For 10 crystals of two elements, the table gives the band gap, volume per atom and density as calculated with rVV10 using the unnamed code.

```json
[
  {"crystal": "ZrSe2 (I4_1/amd)", "band gap (eV)": 0.00, "volume per atom (Å³)": 27.04, "density (g/cm³)": 5.10},
  {"crystal": "TiSe2 (R3m)", "band gap (eV)": 0.00, "volume per atom (Å³)": 22.68, "density (g/cm³)": 5.02},
  {"crystal": "Sb2Te3 (R-3m)", "band gap (eV)": 0.00, "volume per atom (Å³)": 34.17, "density (g/cm³)": 6.09},
  {"crystal": "ThTe3 (P2_1/m)", "band gap (eV)": 0.32, "volume per atom (Å³)": 36.51, "density (g/cm³)": 6.99},
  {"crystal": "ZrSe2 (P2_1/c)", "band gap (eV)": 0.40, "volume per atom (Å³)": 24.34, "density (g/cm³)": 5.67},
  {"crystal": "CI4 (C2/c)", "band gap (eV)": 0.71, "volume per atom (Å³)": 37.21, "density (g/cm³)": 4.64},
  {"crystal": "ZrS2 (CdI2 type)", "band gap (eV)": 0.81, "volume per atom (Å³)": 23.07, "density (g/cm³)": 3.73},
  {"crystal": "V2O5 (P2_1/m)", "band gap (eV)": 1.45, "volume per atom (Å³)": 11.65, "density (g/cm³)": 3.70},
  {"crystal": "Se2C (Pa-3)", "band gap (eV)": 2.14, "volume per atom (Å³)": 28.94, "density (g/cm³)": 3.25},
  {"crystal": "TiO2 (Fd-3m)", "band gap (eV)": 3.23, "volume per atom (Å³)": 24.87, "density (g/cm³)": 1.78}
]
```

Where the density is higher, the band gap is usually smaller. One exception is ThTe3. It has a higher density than ZrSe2 (I4_1/amd), 6.99 g/cm³ against 5.10 g/cm³, but a larger band gap, 0.32 eV against 0.00 eV.